## Films with (100) faces: calculated ionisation energy, electron affinity and mean nearest-neighbour distance

The table below lists the ionisation energy, electron affinity and mean nearest-neighbour distance of 9 films with (100) faces, calculated with PBEsol in VASP.

| crystal | crystal structure | film | ionisation energy (eV) | electron affinity (eV) | mean nearest-neighbour distance (Å) |
|---|---|---|---|---|---|
| BiSbSe3(100) | Pnma | 17.4 Å | 5.248 | 4.318 | 2.717 |
| AlGaO3(100) | C2/m | 17.7 Å | 7.114 | 3.889 | 1.809 |
| AlGa2P3(100) | C2 | 11.6 Å | 5.435 | 4.357 | 2.339 |
| Al4GaAs5(100) | Imm2 | 8.0 Å | 5.309 | 4.244 | 2.437 |
| TaNO(100) | C2/m | 18.6 Å | 6.862 | 4.712 | 1.932 |
| In5BiSb4(100) | Imm2 | 9.3 Å | 4.473 | 3.865 | 2.824 |
| HfO2(100) | Pca2_1 | 10.4 Å | 7.195 | 3.078 | 1.994 |
| In4AsPN2(100) | – | 8 Å, As at the surface | 5.210 | 4.321 | 2.222 |
| Ga5P4N(100) | Imm2 | 5.6 Å | 5.339 | 4.846 | 2.169 |

The largest mean nearest-neighbour distance in the table is that of In5BiSb4(100), at 2.824 Å, whereas AlGaO3(100), at 1.809 Å, has the smallest. For most of the crystals, a larger mean nearest-neighbour distance goes together with a lower ionisation energy. Not all crystals follow this pattern. The mean nearest-neighbour distance is larger for Al4GaAs5(100) (2.437 Å) than for In4AsPN2(100) (2.222 Å), whereas the ionisation energy of Al4GaAs5(100) (5.309 eV) is higher than that of In4AsPN2(100) (5.210 eV).